Mean nearest-neighbour distance, elastic constant C12, density of states near the Fermi level and elastic constant C13 in crystals that contain indium

With PBEsol in VASP, we calculate the mean nearest-neighbour distance, elastic constant C12, density of states near the Fermi level and elastic constant C13 of 6 crystals that contain indium and list them below.

```
crystal	mean nearest-neighbour distance (Å)	C12 (GPa)	DOS within 0.2 eV of the Fermi level (states/eV per atom)	C13 (GPa)
GaInSb2 (R3m)	2.6947	30.63	0.0	26.6
Al2InPN2 (P3m1)	2.0459	86.15	0.1	78.0
In3NiAg (P3m1)	2.6885	75.01	0.3	49.5
InCuAg2 (I4/mmm)	2.8335	119.87	0.3	101.0
In2Pd (P4/mmm)	2.8052	55.47	0.4	76.4
InAuSb2 (P3m1)	2.6936	46.02	0.5	51.0
```

- Where the elastic constant C12 is higher, the elastic constant C13 tends to be higher too.
- The tendency fails for In3NiAg against In2Pd: the elastic constant C12 of In3NiAg is higher (75.01 GPa versus 55.47 GPa), and still its elastic constant C13 is lower (49.5 GPa versus 76.4 GPa).
- The elastic constant C13 is highest for InCuAg2 and lowest for GaInSb2: 101.0 GPa against 26.6 GPa.